### Computed electron affinity and band gap for films that contain aluminium

Below are electron affinity and band gap for 12 films that contain aluminium. All numbers come from our own PBE calculations in CP2K 2026.2. Before these calculations, another method, r2SCAN, relaxes the crystal structures.

```
crystal,crystal structure,film,electron affinity (eV),band gap (eV)
Al3SbAs2(11-20),P3m1,6.2 Å,4.84,0.2
Sc2AlN3(001),C2/m,17.7 Å,2.87,0.6
Al3AsPN(11-20),P3m1,5.5 Å,4.64,0.7
Al7As5P2(110),–,"14 Å, P at the surface",4.57,0.9
AlGa2Sb3(11-20),P3m1,4.4 Å,3.83,1.2
AlGa2As3(100),Imm2,4.0 Å,3.65,1.8
Al2BAsP2(100),Imm2,3.7 Å,3.83,1.9
AlP(10-10),wurtzite,10.0 Å,3.98,2.0
NbAlO4(010),Pbcn,16.9 Å,4.13,2.6
Y2ScAlO6(11-20),P-6m2,5.3 Å,1.84,3.0
Al2Si2O7(001),C2/c,4.4 Å,2.37,3.7
Al2O3(100),C2/m,17.4 Å,2.45,4.5
```

Among these crystals, Al2O3(100) shows the largest band gap (4.5 eV), while Al3SbAs2(11-20) shows the smallest (0.2 eV). The electron affinity and the band gap tend to move in opposite directions: a larger electron affinity usually comes with a smaller band gap.

NbAlO4(010) and Sc2AlN3(001) do not fit the tendency. With the larger electron affinity (4.13 eV against 2.87 eV), NbAlO4(010) still has the larger band gap (2.6 eV against 0.6 eV). The 4 crystals that contain oxygen have a mean band gap of 3.5 eV. The others average 1.2 eV.